### Table of Poisson's ratio, bulk modulus, volume per atom and Debye temperature for crystals that contain barium

Using UPET and PET-OMat-S, the Poisson's ratio, bulk modulus, volume per atom and Debye temperature were calculated for 12 crystals that contain barium, as listed in the table below.

```
crystal,structure,Poisson's ratio,bulk modulus (GPa),volume per atom (Å³),elastic Debye temperature (K)
BaB6,Pm-3m,0.13,126.8,11.165,790.69
Ba2TiSnO6,Fm-3m,0.24,145.2,13.898,512.85
Ba2Cu3As2O2,I4/mmm,0.25,63.5,18.737,303.85
BaO,rock salt,0.27,67.7,22.079,300.12
BaPt2B2,I4/mmm,0.27,101.4,18.214,292.27
BaHfCCl,R3m,0.25,67.2,21.042,281.20
Ba3SeS2,P-3m1,0.26,39.5,34.852,231.05
Ba2SeS,P4/mmm,0.25,37.1,35.555,223.51
Ba2Mg3Hf2Co2,P2/m,0.29,39.9,25.098,205.04
BaHfAl4Au4,P4mm,0.38,81.1,20.638,179.82
Ba4SnPb3S8,P1,0.28,27.5,31.808,177.08
BaSc2Zr,P-6m2,0.36,37.0,29.318,172.77
```

The bulk modulus ranges from 27.5 GPa for Ba4SnPb3S8 up to 145.2 GPa for Ba2TiSnO6. In general, where the volume per atom is larger, the bulk modulus is lower, with some exceptions. It does not hold for BaO and Ba2Cu3As2O2. Here the crystal with the larger volume per atom, BaO (22.079 Å³ against 18.737 Å³), is also the one whose bulk modulus is higher (67.7 GPa against 63.5 GPa). On average, the bulk modulus comes to 34.7 GPa for the 3 crystals that contain sulfur and to 81.1 GPa for the remaining ones.